Using VASP 6.6.1 at the PBE level, we obtained the maximum gap near the Fermi level and maximum atomic spin moment of 10 point defects in crystals that contain phosphorus, as listed below.

\begin{tabular}{lrrrr}
\hline
crystal & crystal structure & defect & max. gap near the Fermi level (eV) & max. spin moment of an atom (μB) \\
\hline
LiCdPO4 & C2 & Ag-doped, +1.6\% biaxial strain in the (110) plane, cell of 35 atoms & 2.46 & 0.38 \\
MgSiP2 & I-42d & Si-on-P antisite, cell of 32 atoms & 0.62 & 0.19 \\
B3SbP2 & P3m1 & P vacancy (site 1 of 2), cell of 23 atoms & 0.37 & 0.31 \\
BPO4 & I-4 & Sn-doped, cell of 30 atoms & 4.28 & 0.14 \\
Al4GaP5 & I-4 & Al vacancy, cell of 29 atoms & 1.24 & 0.26 \\
Li5VP2O9 & I4/mcm & Li interstitial, cell of 35 atoms & 2.94 & 2.21 \\
BP & – & P vacancy, sheet, cell of 31 atoms & 0.78 & 0.14 \\
B4PN3 & Cm & O-doped, cell of 32 atoms & 0.29 & 0.33 \\
Al2In2AsP3 & R3m & Al vacancy (next to 3 As and 1 P), cell of 31 atoms & 0.58 & 0.12 \\
InTlP2S7 & C2 & 25\% Ge & 1.04 & 0.28 \\
\hline
\end{tabular}

No clear relation between maximum gap near the Fermi level and maximum atomic spin moment is apparent in this table. Averaged over the 3 crystals that contain oxygen, the maximum gap near the Fermi level is 3.23 eV. The remaining ones average 0.70 eV.